## Table of minimum direct gaps for crystals that contain magnesium

The following minimum direct gaps of 15 crystals that contain magnesium were calculated with VASP at the PBE0 level. Before these calculations, all structures had been relaxed with PBE. The formula alone fixes the mean atomic mass, so this column is not a computed result.

```
crystal      structure  minimum direct gap (eV)  mean atomic mass (u)
MgHg3Te2S2        P3m1                     0.66                118.17
MgSnPb4Te6       P-3m1                     1.57                144.78
MgHgSe2          P-4m2                     2.06                 95.71
Mg2Zn2TeSe3       P3m1                     2.32                 67.99
MgZn2CdTe4          Pm                     2.47                 97.23
Mg2ZnPbTe4         R3m                     2.80                103.95
MgCd2Se2S        I-4m2                     2.91                 73.19
MgZn2Se3          P3m1                     3.17                 65.33
MgAu2SiS4       Pmn2_1                     3.55                 71.82
Mg2Zn3SeS4         R3m                     3.55                 45.20
Mg2ZnCdO4          R3m                     3.55                 36.30
Mg2SnO4         spinel                     4.24                 33.05
Ba3MgNb2O9       P-3m1                     5.11                 51.07
MgZnGa4O8        F-43m                     5.18                 35.47
MgTi2CdO6           R3                     5.68                 32.84
```

Crystals with a larger minimum direct gap mostly have a lower mean atomic mass, though not without exception. The tendency does not hold for Mg2ZnPbTe4 and MgHgSe2. With a larger minimum direct gap (2.80 eV against 2.06 eV), Mg2ZnPbTe4 still has a higher mean atomic mass (103.95 u against 95.71 u). Another counterexample comes from MgCd2Se2S, whose minimum direct gap (2.91 eV) is larger than that of Mg2Zn2TeSe3 (2.32 eV). Its mean atomic mass, however, is higher, at 73.19 u versus 67.99 u for Mg2Zn2TeSe3. For the 5 crystals that contain oxygen, the mean minimum direct gap comes to 4.75 eV, while the other crystals give 2.51 eV. The minimum direct gap ranges from 0.66 eV for MgHg3Te2S2 to 5.68 eV for MgTi2CdO6.